### Summary of net spin moment per atom, density of states near the Fermi level and Fermi velocity for crystals that contain copper

For 9 crystals that contain copper, the net spin moment per atom, density of states near the Fermi level and Fermi velocity were calculated with PW91, using FLEUR, and are summarised in the table. All calculations were performed on structures relaxed with PBEsol. Mean atomic masses are given for reference and were obtained from the formulae, not from the calculations.

| crystal | net moment per atom (μB) | DOS within 0.2 eV of the Fermi level (states/eV per atom) | mean atomic mass (u) | mean Fermi velocity (×10⁵ m/s) |
|---|---|---|---|---|
| CoCu3 (Cu3Au type) | 0.3 | 1.0 | 62.39 | 2.30 |
| MnCu3 (Cmmm) | 0.9 | 0.5 | 61.39 | 4.38 |
| CoNiCu (P3m1) | 0.7 | 1.0 | 60.39 | 3.08 |
| CoNiCu (Imm2) | 0.7 | 1.2 | 60.39 | 2.35 |
| Co2NiCu (Cmmm) | 1.0 | 1.1 | 60.03 | 2.69 |
| Ni3Cu (I4/mmm) | 0.4 | 1.2 | 59.91 | 2.19 |
| FeCu (R-3m) | 1.2 | 0.9 | 59.70 | 3.70 |
| Fe2NiCu (R-3m) | 1.4 | 0.8 | 58.48 | 3.32 |
| AlCoNiCu (I-4m2) | 0.2 | 1.2 | 52.04 | 1.86 |

Crystals with a higher Fermi velocity tend to have a larger net spin moment per atom as well, though not without exceptions. An exception is seen for MnCu3 and Fe2NiCu: MnCu3 has the higher Fermi velocity of the two (4.38 ×10⁵ m/s against 3.32 ×10⁵ m/s), yet its net spin moment per atom is smaller (0.9 μB against 1.4 μB).